Formation energy and net spin moment per atom for crystals that contain molybdenum

Calculated formation energy and net spin moment per atom of 8 crystals that contain molybdenum are given below. Method: PBE. Program: VASP.

| crystal | structure | formation energy (eV/atom) | net moment per atom (μB) |
|---|---|---|---|
| Cr3MoO8 | Pm | -1.896 | 0.61 |
| MoO2 | rutile | -1.779 | 0.67 |
| La2MoN2O2 | P-6m2 | -1.654 | 0.16 |
| Ni6Mo2P3 | Pmmn | -0.483 | 0.00 |
| Al3NiMo12 | Pmmm | -0.159 | 0.00 |
| TiCoMo | Amm2 | -0.111 | 0.09 |
| FeMo2Ge2 | Pnnm | 0.085 | 0.00 |
| MnMo3C3 | Cmcm | 0.135 | 0.00 |

As a tendency, net spin moment per atom is smaller in crystals whose formation energy is higher. Compare TiCoMo and Ni6Mo2P3: formation energy -0.111 eV/atom against -0.483 eV/atom, net spin moment per atom 0.09 μB against 0.00 μB. Here the higher formation energy comes with a net spin moment per atom that is larger. The 3 crystals that contain oxygen have a mean net spin moment per atom of 0.48 μB, the others one of 0.02 μB.